Using SIESTA and vdW-DF-cx, we obtained the minimum optical phonon frequency and effective hole mass of 6 crystals of three elements, listed in the table that follows.

```
crystal,structure,min. optical phonon at Γ (cm⁻¹),hole mass (mₑ)
SiSn3O8,R-3,76,2.146
LiNbO3,R-3,172,1.769
LiNbCl6,R-3,92,1.294
LiAsBr4,C2/m,55,0.951
NaNbSe2,P6_3/mmc,39,0.797
GaInSe2,P6_3mc,-29,0.116
```

On the whole, the effective hole mass rises with the minimum optical phonon frequency. One departure concerns LiNbO3 and SiSn3O8. With 172 cm⁻¹, LiNbO3 has a higher minimum optical phonon frequency than SiSn3O8 with 76 cm⁻¹, but its effective hole mass is smaller: 1.769 mₑ compared with 2.146 mₑ. Negative entries in the phonon table denote imaginary frequencies, which indicate that the structure is not stable in this form.